The table lists volume per atom and Fermi velocity for 7 crystals that contain phosphorus. All values were calculated with SCAN in GPAW.

```
crystal  structure  volume per atom (Å³)  mean Fermi velocity (×10⁵ m/s)
SnP      rock salt                  21.4                          14.062
HfMoP2       P-3m1                  15.9                           4.017
MoP        WC type                  14.3                           6.568
GaP         P4/mmm                  16.0                          12.100
ReMoP2       P-3m1                  14.1                           5.606
WP         WC type                  14.3                           7.305
FeMoP2       P-3m1                  13.0                           3.347
```

No crystal in the table exceeds SnP in Fermi velocity, at 14.062 ×10⁵ m/s. None falls below FeMoP2, at 3.347 ×10⁵ m/s. Where the Fermi velocity is higher, the volume per atom is mostly larger too. Compare MoP with HfMoP2. The Fermi velocity is 6.568 ×10⁵ m/s for MoP and 4.017 ×10⁵ m/s for HfMoP2. The volume per atom is 14.3 Å³ and 15.9 Å³. So MoP has the higher Fermi velocity and yet the smaller volume per atom. Of the crystals, 4 contain molybdenum. Their mean Fermi velocity is 4.885 ×10⁵ m/s, against 11.156 ×10⁵ m/s for the others.